The numbers in this table are calculated, not measured: density and volume per atom for 7 crystals of space group Pm, from PET-OMAD-S runs in UPET. The column for mean atomic mass is just taken from the formula, no calculation involved.

| crystal | density (g/cm³) | mean atomic mass (u) | volume per atom (Å³) |
|---|---|---|---|
| Al5GaAs6 | 3.957 | 54.51 | 22.9 |
| GaIn3N4 | 6.766 | 58.78 | 14.4 |
| Hf2SiN4 | 7.339 | 63.01 | 14.3 |
| Ni3Cu3Sn2 | 9.637 | 75.52 | 13.0 |
| TiPd2PtSi3Ge | 8.405 | 76.58 | 15.1 |
| InCu3Ag2Sn2 | 9.008 | 94.83 | 17.5 |
| TaW3Mo2B2P2 | 13.100 | 100.79 | 12.8 |

In most cases the crystal with the larger volume per atom has the lower density. Compare InCu3Ag2Sn2 with GaIn3N4: volume per atom is 17.5 Å³ and 14.4 Å³, density is 9.008 g/cm³ and 6.766 g/cm³. So InCu3Ag2Sn2 has the larger volume per atom but the higher density. InCu3Ag2Sn2 has the larger volume per atom, yet it is denser than GaIn3N4. The reason is that its atoms are heavier on average, 94.83 u against 58.78 u, and density is mean atomic mass divided by volume per atom. Al5GaAs6 comes out with the largest volume per atom, 22.9 Å³. The smallest volume per atom belongs to TaW3Mo2B2P2, at 12.8 Å³.